We calculated the change in volume per atom and distance to the site's neighbours for 10 arsenic-doped crystals with PBE in VASP. The results are given in the table.

```
crystal  crystal structure                                                               defect  change in volume (%)  mean distance to neighbours (Å)
SnPbTeS                R3m                                           As-doped, cell of 28 atoms                 -3.81                            2.999
Si3Sn                   R3                                           As-doped, cell of 24 atoms                 -1.42                            2.561
InSb           zinc blende                                           As-doped, cell of 32 atoms                 -1.29                            2.723
Pb2SeS                Pmmn                                           As-doped, cell of 32 atoms                 -1.20                            3.000
Si3Ge                P-4m2                                           As-doped, cell of 32 atoms                  0.09                            2.455
NbP                 I4_1md    As-doped, −2% biaxial strain in the (001) plane, cell of 36 atoms                  0.37                            2.568
MoSiC2              P6_3mc                                           As-doped, cell of 32 atoms                  3.52                            2.471
Ti2CS             P6_3/mmc                                           As-doped, cell of 32 atoms                  4.21                            2.406
BaZrO3              I4/mcm                                           As-doped, cell of 30 atoms                  4.23                            2.518
Ag2O              P4_2/nnm  As-doped, −1.6% biaxial strain in the (001) plane, cell of 24 atoms                  5.96                            2.424
```

In this set, the change in volume per atom ranged from -3.81 % for As-doped SnPbTeS to 5.96 % for As-doped Ag2O. Crystals with a larger distance to the site's neighbours mostly had a smaller change in volume per atom, though the tendency was not strict.

Comparing As-doped Pb2SeS with As-doped Si3Sn gave a counterexample. The distance to the site's neighbours of As-doped Pb2SeS, 3.000 Å, was larger than that of As-doped Si3Sn, 2.561 Å, whereas its change in volume per atom, -1.20 %, was larger than the -1.42 % found for As-doped Si3Sn. We also recorded an exception for As-doped BaZrO3 against As-doped Si3Ge. With distance to the site's neighbours values of 2.518 Å and 2.455 Å, As-doped BaZrO3 was the one with the larger distance to the site's neighbours, but its change in volume per atom (4.23 %) was larger than that of As-doped Si3Ge (0.09 %).